The table below collects the band gap and mean nearest-neighbour distance of 17 crystals of space group R3m that contain chlorine, all of which were calculated at the PBE level with Quantum ESPRESSO.

| crystal | band gap (eV) | mean nearest-neighbour distance (Å) |
|---|---|---|
| KLiICl | 3.68 | 2.978 |
| SrCaBr3Cl | 4.30 | 3.038 |
| Y2Ni3PCl | 0.00 | 2.393 |
| KLaBr3Cl | 3.53 | 3.061 |
| RbClO3 | 5.28 | 1.818 |
| Y2Ni3SbCl | 0.00 | 2.510 |
| KClO3 | 5.19 | 1.789 |
| Cs2IrI3Cl3 | 0.00 | 2.806 |
| CsGeCl3 | 2.09 | 2.703 |
| SrCaBr2Cl2 | 4.57 | 3.022 |
| CsClO3 | 5.34 | 1.873 |
| Hg2BiCl | 0.00 | 2.886 |
| KLaBr2Cl2 | 3.77 | 3.001 |
| Cs2SnI3Cl3 | 0.98 | 2.943 |
| CuAgCl2 | 0.31 | 2.390 |
| BaHfSiCl | 0.00 | 2.845 |
| BaHfGeCl | 0.00 | 2.876 |

Across the table, the mean nearest-neighbour distance and the band gap appear largely unrelated. A mean band gap of 5.27 eV is found for the 3 crystals that contain oxygen, whereas the others reach an average of 1.66 eV. With almost matching mean nearest-neighbour distances of 2.978 Å and 2.943 Å, KLiICl and Cs2SnI3Cl3 nonetheless differ distinctly in band gap (3.68 eV versus 0.98 eV).